### Table: mean nearest-neighbour distance, minimum direct gap and maximum zone-centre phonon frequency without LO shift for crystals of three elements

For 14 crystals of three elements I calculated the mean nearest-neighbour distance, minimum direct gap and maximum zone-centre phonon frequency without LO shift with HSE06, using the unnamed code, and the following table sets out the results.

\begin{tabular}{lrrr}
\hline
crystal & mean nearest-neighbour distance (Å) & minimum direct gap (eV) & max. phonon at Γ, no LO shift (cm⁻¹) \\
\hline
CsBaBr3 (Pnma) & 3.3082 & 5.52 & 142.99 \\
Mg3HgTe4 (P-43m) & 2.8031 & 1.96 & 266.19 \\
NaAlTe2 (I-42d) & 2.7424 & 3.14 & 332.00 \\
ZnSnAs2 (I-42d) & 2.5181 & 0.67 & 235.82 \\
Be4CdTe5 (I-4m2) & 2.4882 & 2.48 & 522.20 \\
CdSiAs2 (I-42d) & 2.4372 & 1.42 & 395.18 \\
SrCd3O4 (Pm-3m) & 2.4099 & 1.68 & 444.32 \\
Al5InP6 (C222) & 2.3851 & 2.33 & 452.05 \\
AlGaS5 (I-4) & 2.3000 & 2.98 & 484.03 \\
GaIn4N5 (R-3m) & 2.2668 & 1.42 & 603.83 \\
LiNbO2 (P6\_3/mmc) & 2.1140 & 2.45 & 733.68 \\
MgSnO3 (R-3) & 2.0326 & 4.82 & 650.76 \\
MgBi2O6 (C2/m) & 2.0142 & 1.58 & 714.04 \\
Ti2N2O (I4/mmm) & 1.8764 & 2.14 & 782.98 \\
\hline
\end{tabular}

The maximum zone-centre phonon frequency without LO shift ranges from 142.99 cm⁻¹ for CsBaBr3 up to 782.98 cm⁻¹ for Ti2N2O. If I compare two crystals from the table, the one with the higher maximum zone-centre phonon frequency without LO shift more often than not has the smaller mean nearest-neighbour distance. I would point to Be4CdTe5 and SrCd3O4 as a case that goes against this. Although Be4CdTe5 has the higher maximum zone-centre phonon frequency without LO shift (522.20 cm⁻¹, compared with 444.32 cm⁻¹), its mean nearest-neighbour distance (2.4882 Å) is larger than that of SrCd3O4 (2.4099 Å). Splitting the table into the 5 crystals that contain oxygen and the rest, I find mean values of maximum zone-centre phonon frequency without LO shift of 665.16 cm⁻¹ and 381.59 cm⁻¹.